**A comparison of surface energy and maximum atomic spin moment across films that contain nickel**

Using PBE in SIESTA, I worked out the surface energy and maximum atomic spin moment for 17 films that contain nickel, and these calculated values make up the table below.

| crystal | crystal structure | film | surface energy (J/m²) | max. spin moment of an atom (μB) |
|---|---|---|---|---|
| Fe5Ni(010) | Cmmm | 12.1 Å | 2.8 | 2.9 |
| NiPt(101) | P4/mmm | 8.7 Å | 1.9 | 0.8 |
| MnNiP(010) | Pnma | 5.2 Å | 1.8 | 3.4 |
| KNi2S2(101) | I4/mmm | 11.0 Å | 0.4 | 0.7 |
| Fe2NiO3(001) | I4/mmm | 13.0 Å | 0.4 | 3.7 |
| Ni2Cu5(11-20) | R-3m | 3.8 Å | 2.1 | 0.7 |
| NiCu(11-20) | R-3m | 8.8 Å | 2.3 | 0.5 |
| AlCo2Ni(100) | I4/mmm | 3.6 Å | 2.4 | 1.5 |
| Fe2CoNi(110) | P4/mmm | 8.1 Å | 2.3 | 3.0 |
| FeNi2(100) | I4/mmm | 6.3 Å | 2.6 | 3.1 |
| Fe2NiPt3(001) | P2/m | 13.2 Å | 2.1 | 3.2 |
| NiPdPt2(110) | Pmmm | 4.5 Å | 1.7 | 1.0 |
| FeNiB2(010) | Amm2 | 7.3 Å | 3.1 | 2.2 |
| MnGaNi2(100) | I4/mmm | 7.6 Å | 2.0 | 4.0 |
| FeNi3(100) | Pmmn | 4.1 Å | 2.4 | 3.1 |
| MnNi2Si(110) | Heusler | 8.1 Å | 1.7 | 4.0 |
| FeNi(100) | P4/nmm | 3.7 Å | 2.8 | 3.0 |

For the 3 crystals that contain manganese, the average maximum atomic spin moment comes to 3.8 μB, against 2.1 μB for the remaining crystals. The surface energy and the maximum atomic spin moment do not appear to be related in any obvious way here.